**Exercise: elastic constant C44, elastic constant C13 and elastic constant C11 of crystals of four elements**

Below are 15 crystals of four elements. Their elastic constant C44, elastic constant C13 and elastic constant C11 were computed at the MACE-MPA-0 level with MACE 0.3.16.

| crystal | structure | C44 (GPa) | C13 (GPa) | C11 (GPa) |
|---|---|---|---|---|
| CsCaI2Cl | P4/mmm | 7.1 | 8.02 | 33.8 |
| BeHg2SeS2 | P3m1 | 10.4 | 39.25 | 61.8 |
| MgHgPb2As4 | I-4 | 11.6 | 40.31 | 49.6 |
| PdIrRuSi6 | P3m1 | 11.8 | 140.44 | 203.1 |
| Mg4CdTeS4 | R3m | 12.2 | 32.99 | 68.0 |
| Mg4Te2SeS | R3m | 12.8 | 30.33 | 70.0 |
| ZnInNiBi | P3m1 | 27.5 | 37.90 | 88.4 |
| CaNb2PbO6 | P4/mmm | 28.5 | 101.88 | 306.6 |
| RbLuSO | R3m | 28.6 | 29.46 | 134.4 |
| SrEuTeSe | R3m | 32.3 | 26.29 | 69.9 |
| NaLaRu2O6 | P4/mmm | 41.3 | 141.20 | 235.4 |
| BaAl2PbO6 | P4/mmm | 63.9 | 96.35 | 168.6 |
| LuCoCuP2 | I-4m2 | 67.6 | 107.04 | 249.3 |
| YSc2In2N5 | R-3m | 82.3 | 81.27 | 335.6 |
| BaSr2Sn3O9 | P-3m1 | 84.0 | 83.14 | 242.6 |

Compare any two crystals in the table. In most cases, the one with the higher elastic constant C44 also has the higher elastic constant C11. SrEuTeSe and PdIrRuSi6 run against this tendency. Although SrEuTeSe has the higher elastic constant C44 (32.3 GPa, compared with 11.8 GPa for PdIrRuSi6), its elastic constant C11 of 69.9 GPa is lower than the 203.1 GPa of PdIrRuSi6. Some crystals here contain magnesium, namely 3 of them. Their elastic constant C11 averages 62.5 GPa. The rest average 177.5 GPa. For CaNb2PbO6 and RbLuSO, the elastic constant C44 is almost the same, at 28.5 GPa and 28.6 GPa. The elastic constant C11 is clearly different. It is 306.6 GPa for CaNb2PbO6 and 134.4 GPa for RbLuSO.